The table holds calculated mean nearest-neighbour distance and density for 10 crystals of space group P3m1 that contain carbon. The method was PBE, and the program was SIESTA 5.4.2. Note the mean atomic mass column. It is taken from the formula, not from the calculations.

```json
[
  {"crystal": "ZrWC", "mean atomic mass (u)": 96, "mean nearest-neighbour distance (Å)": 2.1988, "density (g/cm³)": 10.95},
  {"crystal": "TiSi2C3", "mean atomic mass (u)": 23, "mean nearest-neighbour distance (Å)": 1.8661, "density (g/cm³)": 3.49},
  {"crystal": "VPbCO", "mean atomic mass (u)": 72, "mean nearest-neighbour distance (Å)": 1.9591, "density (g/cm³)": 7.19},
  {"crystal": "NbMoSiC", "mean atomic mass (u)": 57, "mean nearest-neighbour distance (Å)": 2.3131, "density (g/cm³)": 7.13},
  {"crystal": "Si7C5", "mean atomic mass (u)": 21, "mean nearest-neighbour distance (Å)": 1.8729, "density (g/cm³)": 2.95},
  {"crystal": "Ge4PbC3", "mean atomic mass (u)": 67, "mean nearest-neighbour distance (Å)": 2.0253, "density (g/cm³)": 6.39},
  {"crystal": "TiWC2", "mean atomic mass (u)": 64, "mean nearest-neighbour distance (Å)": 2.0406, "density (g/cm³)": 8.51},
  {"crystal": "TaSi3C4", "mean atomic mass (u)": 39, "mean nearest-neighbour distance (Å)": 1.9390, "density (g/cm³)": 5.60},
  {"crystal": "Si5SnC6", "mean atomic mass (u)": 28, "mean nearest-neighbour distance (Å)": 1.9160, "density (g/cm³)": 3.96},
  {"crystal": "NbAlC2", "mean atomic mass (u)": 36, "mean nearest-neighbour distance (Å)": 2.0742, "density (g/cm³)": 4.73}
]
```

As a rule, the mean nearest-neighbour distance is larger in the crystals whose density is higher. The rule is not strict. The trend has exceptions. One is VPbCO. Its density is 7.19 g/cm³, above the 4.73 g/cm³ of NbAlC2. But its mean nearest-neighbour distance, 1.9591 Å, is smaller than the 2.0742 Å of NbAlC2. NbMoSiC has the largest mean nearest-neighbour distance in the table, 2.3131 Å. The smallest mean nearest-neighbour distance belongs to TiSi2C3, with 1.8661 Å.